This table covers density and mean nearest-neighbour distance for 10 crystals that contain calcium. The numbers come from calculations. They were run in VASP 6.6.1 with PBEsol. One column is not computed: the mean atomic mass. It is taken from the formula.

| crystal | structure | mean atomic mass (u) | density (g/cm³) | mean nearest-neighbour distance (Å) |
|---|---|---|---|---|
| CaLi9Co2 | P6/mmm | 18 | 1.8 | 2.62 |
| CaSe | zinc blende | 60 | 2.9 | 2.82 |
| CsKCa2As2 | Pmmm | 67 | 3.0 | 3.13 |
| BaCaLi2H6 | Fm-3m | 20 | 3.0 | 2.04 |
| Ba3Ca | Cu3Au type | 113 | 3.5 | 4.25 |
| CaCr4O8 | R-3m | 29 | 4.0 | 1.97 |
| Ca4BiSbO | I4mm | 72 | 4.7 | 2.69 |
| Ca2CdPd2 | Immm | 81 | 6.1 | 2.81 |
| CaAl2Pb2 | P-3m1 | 102 | 6.3 | 2.88 |
| CaHoPd2 | Heusler | 104 | 8.4 | 3.00 |

Among these crystals, Ba3Ca has the largest mean nearest-neighbour distance. CaCr4O8 has the smallest one. The mean atomic mass and the mean nearest-neighbour distance tend to rise together. A higher mean atomic mass usually comes with a larger mean nearest-neighbour distance. Some crystals may not follow. Not every pair fits. CaCr4O8 has the higher mean atomic mass, 29 u compared with 18 u for CaLi9Co2. Its mean nearest-neighbour distance, 1.97 Å, is smaller than the 2.62 Å of CaLi9Co2.